# Computed bulk modulus and formation energy for a set of crystals of four elements

The table contains 8 crystals of four elements. For each crystal it shows the bulk modulus and formation energy, calculated with SevenNet-l3i5 in SevenNet.

\begin{tabular}{lrrr}
\hline
crystal & structure & bulk modulus (GPa) & formation energy (eV/atom) \\
\hline
LiScTaS4 & P2/m & 42.53 & -1.39 \\
Na2CaZrS4 & Pc & 49.72 & -1.54 \\
HfSi4Ge6Sn & C222 & 71.18 & 0.12 \\
GaInAsN & I2\_12\_12\_1 & 71.81 & -0.05 \\
MgZnCd4N4 & P4/nmm & 84.02 & 0.40 \\
Ba2TiPbO6 & Amm2 & 90.18 & -2.39 \\
Pt4PbBi2Sb & Pmm2 & 100.02 & -0.32 \\
Sc4AlGaN6 & Cm & 144.58 & -1.45 \\
\hline
\end{tabular}

The bulk modulus does not follow the formation energy in any clear way for these crystals.